# Calculated change in volume per atom and distance to the site's neighbours of point defects in crystals that contain phosphorus

The calculations covered 9 point defects in crystals that contain phosphorus. They were done in UPET 0.3.1 with PET-OMat-S+D3(BJ). The table records the change in volume per atom and distance to the site's neighbours for each.

```
crystal     crystal structure                      defect  change in volume (%)  mean distance to neighbours (Å)
NiPS3                    C2/m  Bi-doped, cell of 30 atoms                  0.92                            2.695
Al2In2As3P                R3m  Mg-doped, cell of 32 atoms                  0.89                            2.554
Al2GaAs2P               I-4m2                      10% Se                  0.24                            2.534
Cd2Si2As3P                 C2  Ge-doped, cell of 32 atoms                  0.98                            2.454
In5As2P3                 Imm2                      10% Zn                 -2.50                            2.435
GaInAsP                  P3m1  Zn-doped, cell of 36 atoms                 -1.48                            2.394
GaInP2                  I-42d  Fe-doped, cell of 32 atoms                 -0.89                            2.269
AlB3P4                  P-4m2                    6.25% Se                  1.36                            2.120
CrPO4                    Cmcm                      25% Sn                  4.84                            1.931
```

CrPO4 with 25% Sn had the largest change in volume per atom in the table, 4.84 %. In5As2P3 with 10% Zn had the smallest, -2.50 %. No clear pattern connected distance to the site's neighbours with change in volume per atom among these crystals.